The following table holds results for 8 crystals that contain hafnium, namely their volume per atom and density. These were computed with MACE-MPA-0 in MACE 0.3.16. The mean atomic mass in the table is not a result of the calculations. It follows directly from the chemical formula.

```
crystal              volume per atom (Å³)  mean atomic mass (u)  density (g/cm³)
ZrHfSi2 (Pmmm)                     18.105                 81.47              7.5
HfTiGa2As2 (C2)                    16.671                 85.94              8.6
HfFeNi (P-4m2)                     14.057                 97.68             11.5
KLaHf2O6 (Fm-3m)                   14.018                 63.10              7.5
Zr3Hf2C5 (R-3m)                    12.968                 69.07              8.8
Hf2SiGeO8 (I-4m2)                  11.440                 48.81              7.1
Zr2HfSiO8 (I-42m)                  11.031                 43.08              6.5
ZrHfTi2Nb2N6 (P3m1)                10.839                 52.94              8.1
```

At 18.105 Å³, the volume per atom of ZrHfSi2 is the largest in this set, while ZrHfTi2Nb2N6 has the smallest volume per atom, 10.839 Å³. The mean atomic mass mostly follows the volume per atom, so that a larger volume per atom tends to come with a higher mean atomic mass. HfFeNi and ZrHfSi2 are one counterexample. The volume per atom of ZrHfSi2 (18.105 Å³) is larger than that of HfFeNi (14.057 Å³), but the mean atomic mass of ZrHfSi2 (81.47 u) is lower than that of HfFeNi (97.68 u).